# Crystals that contain platinum: net spin moment per atom and volume per atom

For 8 crystals that contain platinum we have calculated the net spin moment per atom and volume per atom with PBEsol, using VASP, and the results are collected in the following table. The mean atomic mass in the table is not a result of the calculations. It follows directly from the formula.

```json
[
  {"crystal": "CoAgPtRu (Pmmm)", "mean atomic mass (u)": 116, "net moment per atom (μB)": 0.85, "volume per atom (Å³)": 14.0},
  {"crystal": "CoPt (CsCl type)", "mean atomic mass (u)": 127, "net moment per atom (μB)": 1.12, "volume per atom (Å³)": 13.1},
  {"crystal": "CoCuPdPt (Pmmm)", "mean atomic mass (u)": 106, "net moment per atom (μB)": 0.66, "volume per atom (Å³)": 13.0},
  {"crystal": "MnNi2Pt (Pmm2)", "mean atomic mass (u)": 92, "net moment per atom (μB)": 1.25, "volume per atom (Å³)": 12.3},
  {"crystal": "CoNi2Cu6Pt3 (Pmm2)", "mean atomic mass (u)": 95, "net moment per atom (μB)": 0.15, "volume per atom (Å³)": 12.2},
  {"crystal": "MnCo3Pt2 (P4/mmm)", "mean atomic mass (u)": 104, "net moment per atom (μB)": 1.13, "volume per atom (Å³)": 12.1},
  {"crystal": "Fe5CoNiPt (P4/mmm)", "mean atomic mass (u)": 74, "net moment per atom (μB)": 1.91, "volume per atom (Å³)": 11.6},
  {"crystal": "FeCo6Pt (Fm-3m)", "mean atomic mass (u)": 76, "net moment per atom (μB)": 1.61, "volume per atom (Å³)": 11.2}
]
```

Of all the crystals in the table, Fe5CoNiPt has the largest net spin moment per atom, 1.91 μB, and CoNi2Cu6Pt3 the smallest, 0.15 μB. On the whole, the mean atomic mass is lower where the net spin moment per atom is larger. This is a tendency, not a strict law. CoPt is an exception: its net spin moment per atom is larger than that of CoNi2Cu6Pt3 (1.12 μB against 0.15 μB), yet its mean atomic mass is higher, 127 u against 95 u.